For each of 9 crystals that contain hafnium, the maximum zone-centre phonon frequency without LO shift, density, electronic permittivity and effective hole mass given in the table were obtained from PBEsol calculations carried out with VASP.

```
crystal        structure  max. phonon at Γ, no LO shift (cm⁻¹)  density (g/cm³)  electronic relative permittivity  hole mass (mₑ)
Hf2SN2             P-3m1                                627.24             9.98                               8.9             0.4
HfPdGe      half-Heusler                                207.18            10.68                              18.5             0.4
HfSnS4               I-4                                377.03             4.26                               5.8             1.0
HfSnO4              R-3m                                556.50             9.27                               5.4             1.1
HfTiO4          P2_12_12                                792.40             7.24                               6.1             2.0
Sr2HfSnO6           C2/m                                785.46             7.07                               4.3             2.0
ZrHfTiGeO8           I-4                                767.07             6.88                               5.4             2.0
HfTi3O8             Cmmm                                798.55             5.74                               7.0             2.5
ZrHfGe2O8             Cm                                878.98             5.94                               4.1             2.7
```

Of the crystals in the table, 6 contain oxygen. Their effective hole mass averages 2.0 mₑ, against 0.6 mₑ for the others. In the majority of cases, the crystals of higher maximum zone-centre phonon frequency without LO shift are also those of larger effective hole mass. Hf2SN2 and HfSnS4 go against this tendency. Hf2SN2 has the higher maximum zone-centre phonon frequency without LO shift of the two (627.24 cm⁻¹ against 377.03 cm⁻¹). Yet its effective hole mass is smaller: 0.4 mₑ against 1.0 mₑ.